The table below gives volume per atom and formation energy for 12 crystals of space group P-62m, calculated with PET-OMat-S using UPET.

<table>
<tr><th>crystal</th><th>volume per atom (Å³)</th><th>formation energy (eV/atom)</th></tr>
<tr><td>TaNb5N6</td><td>10.9</td><td>-1.081</td></tr>
<tr><td>HfAlNi</td><td>15.6</td><td>-0.644</td></tr>
<tr><td>CeHgPd</td><td>22.9</td><td>-0.600</td></tr>
<tr><td>ZrWSi</td><td>16.9</td><td>-0.556</td></tr>
<tr><td>NbReSi</td><td>15.1</td><td>-0.503</td></tr>
<tr><td>CaCdPb</td><td>28.9</td><td>-0.395</td></tr>
<tr><td>AlCu5</td><td>12.2</td><td>-0.128</td></tr>
<tr><td>Zn5Au</td><td>15.3</td><td>-0.109</td></tr>
<tr><td>Mn3Cu3AsP2</td><td>13.3</td><td>-0.089</td></tr>
<tr><td>Fe2As</td><td>12.5</td><td>-0.043</td></tr>
<tr><td>Mg10CdPb</td><td>23.1</td><td>-0.029</td></tr>
<tr><td>CoSiGe</td><td>13.9</td><td>0.245</td></tr>
</table>

The volume per atom ranges from 10.9 Å³ for TaNb5N6 to 28.9 Å³ for CaCdPb. Sorting by volume per atom does not put the crystals in any recognisable order of formation energy. A nearly equal volume per atom does not mean a similar formation energy. HfAlNi has 15.6 Å³ and -0.644 eV/atom, Zn5Au has 15.3 Å³ and -0.109 eV/atom.